The maximum shift of a host atom and defect formation energy of 9 point defects in crystals that contain indium were obtained from PET-OMat-S+D3(BJ) calculations run in UPET 0.3.1, and the results are tabulated here.

| crystal | crystal structure | defect | max. shift of a host atom (Å) | defect formation energy (eV) |
|---|---|---|---|---|
| Ga3InSe4 | P3m1 | Se interstitial, cell of 33 atoms | 1.187 | 0.49 |
| GaInO3 | R3c | In-on-Ga antisite, cell of 40 atoms | 0.149 | 0.86 |
| InSb | zinc blende | H interstitial, cell of 33 atoms | 0.500 | 0.88 |
| Ga2In3As2P3 | R3m | As vacancy (next to 1 Ga and 3 In), cell of 29 atoms | 0.435 | 1.63 |
| AlGaInP3 | Cm | P vacancy (next to 1 Al, 1 Ga and 2 In), cell of 35 atoms | 0.427 | 2.53 |
| Al3In2As5 | R3m | Al vacancy (site 1 of 3), cell of 29 atoms | 2.041 | 2.61 |
| ScAlInN3 | P3m1 | N vacancy (next to 3 In and 3 Sc), cell of 23 atoms | 0.084 | 2.72 |
| Ga6In2Se5S3 | P3m1 | In-on-S antisite (site 2 of 3), cell of 48 atoms | 0.359 | 2.92 |
| InN | zinc blende | In interstitial, cell of 33 atoms | 1.861 | 6.07 |

The defect formation energy ranged from 0.49 eV for the Se interstitial in Ga3InSe4 to 6.07 eV for the In interstitial in InN. No clear relation between the maximum shift of a host atom and the defect formation energy was seen in this table. Energies of the defects, all neutral, were given for atoms exchanged with the pure elements.